**Point defects in crystals that contain carbon and their calculated outward shift of the neighbours and maximum shift of a host atom**

Collected here are the outward shift of the neighbours and maximum shift of a host atom of 13 point defects in crystals that contain carbon. None of the values is taken from experiment, since each was obtained in a PET-MAD-S 1.6 calculation with UPET.

| crystal | crystal structure | defect | mean outward shift of neighbours (Å) | max. shift of a host atom (Å) |
|---|---|---|---|---|
| TiNbCN | C2/m | Ti vacancy, cell of 31 atoms | 0.055 | 0.143 |
| Zr2TaC3 | P-3m1 | C vacancy (next to 3 Ta and 3 Zr), cell of 23 atoms | 0.077 | 0.106 |
| Si5C3 | P3m1 | Si-on-C antisite (site 2 of 3), cell of 32 atoms | 0.265 | 0.619 |
| Si7C | P-4m2 | C vacancy, cell of 31 atoms | 0.014 | 0.333 |
| Hf2TiAlC4 | Pmmm | Hf-on-Ti antisite, cell of 32 atoms | 0.052 | 0.054 |
| Hf3Nb2C5 | R-3m | Nb vacancy, cell of 29 atoms | 0.078 | 0.092 |
| Zr2Al4C5 | R-3m | C vacancy (next to 5 Al), cell of 32 atoms | 0.083 | 0.401 |
| ZrTa3C4 | Pm-3m | Ta vacancy, cell of 31 atoms | 0.041 | 0.081 |
| Si4GeC | Imm2 | Si-on-Ge antisite, cell of 30 atoms | -0.080 | 0.090 |
| Na4CaCS | P-6m2 | C vacancy, cell of 27 atoms | 0.108 | 0.136 |
| Si4GeSn2C5 | P3m1 | Sn vacancy (site 2 of 2), cell of 35 atoms | 0.110 | 0.531 |
| Hf2Ta2NbC5 | R3m | Hf-on-Ta antisite (site 1 of 2), cell of 30 atoms | 0.036 | 0.037 |
| Ga4C3 | R-3m | C vacancy (6-fold site), cell of 27 atoms | -0.005 | 0.040 |

A general tendency emerges from the data, in that a larger maximum shift of a host atom is usually found in crystals with a larger outward shift of the neighbours. An exception to the trend appears when the Nb vacancy in Hf3Nb2C5 is compared with the C vacancy in Si7C. The outward shift of the neighbours of the Nb vacancy in Hf3Nb2C5, 0.078 Å, is larger than that of the C vacancy in Si7C, 0.014 Å, and still its maximum shift of a host atom is smaller, 0.092 Å against 0.333 Å.